## Band gap, lattice parameter c and formation energy of crystals of space group R-3m that contain sulfur

For 12 crystals of space group R-3m that contain sulfur, the band gap, lattice parameter c and formation energy were calculated with HSE06 in VASP and are given in the table.

| crystal | band gap (eV) | c (Å) | formation energy (eV/atom) |
|---|---|---|---|
| Sn2TeS3 | 0.8 | 17.92 | -0.309 |
| InAuS2 | 1.9 | 21.83 | -0.481 |
| AuIrS2 | 2.1 | 20.67 | -0.493 |
| GaCuS2 | 1.6 | 20.65 | -0.500 |
| CuInS2 | 2.2 | 21.07 | -0.525 |
| MgHgS2 | 2.6 | 21.45 | -0.828 |
| AlCuS2 | 2.5 | 20.56 | -0.864 |
| MgZnS2 | 3.0 | 20.43 | -0.962 |
| LiInS2 | 2.7 | 18.48 | -0.989 |
| Sn2SO3 | 3.2 | 15.17 | -1.219 |
| NaScS2 | 2.7 | 19.78 | -1.937 |
| KScS2 | 2.8 | 21.82 | -1.942 |

Among the crystals listed, the lattice parameter c is largest for InAuS2 at 21.83 Å and smallest for Sn2SO3 at 15.17 Å. Sorting by the lattice parameter c does not bring the band gap into any recognisable order. For GaCuS2 and MgZnS2, the lattice parameter c is almost the same (20.65 Å, 20.43 Å), whereas the band gap is clearly different (1.6 eV, 3.0 eV).